# Bulk modulus, band gap and transverse speed of sound for a set of crystals that contain phosphorus

The following table gives bulk modulus, band gap and transverse speed of sound for each of 17 crystals that contain phosphorus, as calculated at the PBE level in the unnamed code.

```
crystal     structure  bulk modulus (GPa)  band gap (eV)  transverse speed of sound (km/s)
ZrAsPS6            Pm               16.92            1.2                               1.9
K2NaAlP2         Ibam               24.53            1.5                               2.8
In2SbP          P-4m2               45.78            0.0                               2.2
AlIn2Sb2P        P3m1               46.20            0.0                               2.3
AlIn3As2P2        R3m               57.93            0.3                               2.6
Al6Sb3AsP2         Cm               59.56            0.4                               3.1
Zn2Ge2As3P         C2               62.98            0.2                               2.9
ZnSnP2          I-42d               64.89            0.7                               3.0
GaInP2             Cm               67.04            0.8                               3.0
BeSnP2          I-42d               72.95            0.9                               3.6
SnP         rock salt               73.63            0.0                               2.6
ZnSiP2          I-42d               84.29            1.3                               4.0
Mo2P3F3          Cmmm               94.78            0.0                               3.4
AlGaPN           Pmm2              112.89            0.0                               4.1
OsAsP          Pmn2_1              184.66            0.7                               3.6
NbCrW2P2         P4mm              185.17            0.0                               3.4
InPO4            Cmmm              194.50            0.8                               4.0
```

When the crystals are compared pairwise, the one with the higher transverse speed of sound mostly has the higher bulk modulus too. Not every pair follows the rule. For Al6Sb3AsP2 the transverse speed of sound is 3.1 km/s and for SnP it is 2.6 km/s, yet the bulk modulus of Al6Sb3AsP2 (59.56 GPa) is lower than that of SnP (73.63 GPa). If the table is split into the 3 crystals that contain antimony and the remainder, the mean transverse speed of sound is 2.5 km/s in the first group and 3.2 km/s in the second. Of all entries, ZrAsPS6 shows the lowest transverse speed of sound, 1.9 km/s, and AlGaPN the highest, 4.1 km/s.